Using VASP with PBEsol, I calculated the density of states near the Fermi level, maximum atomic spin moment and substitution energy of 9 palladium-doped crystals that contain nickel, as listed below.

| crystal | crystal structure | defect | DOS within 0.4 eV of the Fermi level (states/eV per atom) | max. spin moment of an atom (μB) | substitution energy (eV) |
|---|---|---|---|---|---|
| Al4Co2NiIr | P4/mmm | Pd-doped, cell of 32 atoms | 0.4 | 0.47 | -0.3 |
| MnAl2Ni3 | P4/mmm | Pd-doped, cell of 24 atoms | 0.6 | 3.41 | -0.3 |
| Al2Ni3 | P4/mmm | Pd-doped, cell of 40 atoms | 0.7 | 0.07 | -0.1 |
| CoNiCu4 | R-3m | Pd-doped, cell of 24 atoms | 1.0 | 1.46 | -0.3 |
| Fe3Ni13 | P-6m2 | Pd-doped, cell of 48 atoms | 1.0 | 2.81 | 0.2 |
| MnFe3Ni2Pt2 | Pmmm | Pd-doped, cell of 32 atoms | 1.1 | 3.06 | 0.5 |
| AlNi6Cu | P4/mmm | Pd-doped, cell of 32 atoms | 1.1 | 0.39 | 0.0 |
| AlCo2Ni | I4/mmm | Pd-doped, cell of 32 atoms | 1.2 | 1.15 | 0.1 |
| NiPt | P4/mmm | Pd-doped, cell of 32 atoms | 1.5 | 0.69 | 0.2 |

There was a general tendency for a higher substitution energy to go with a higher density of states near the Fermi level. Pd-doped Fe3Ni13 and Pd-doped AlNi6Cu did not fit this. The substitution energy of Pd-doped Fe3Ni13 was higher (0.2 eV against 0.0 eV), but its density of states near the Fermi level was lower, 1.0 states/eV per atom against 1.1 states/eV per atom. Taking only the 5 crystals that contain aluminium, I got a mean substitution energy of -0.1 eV. The others gave a mean of 0.2 eV.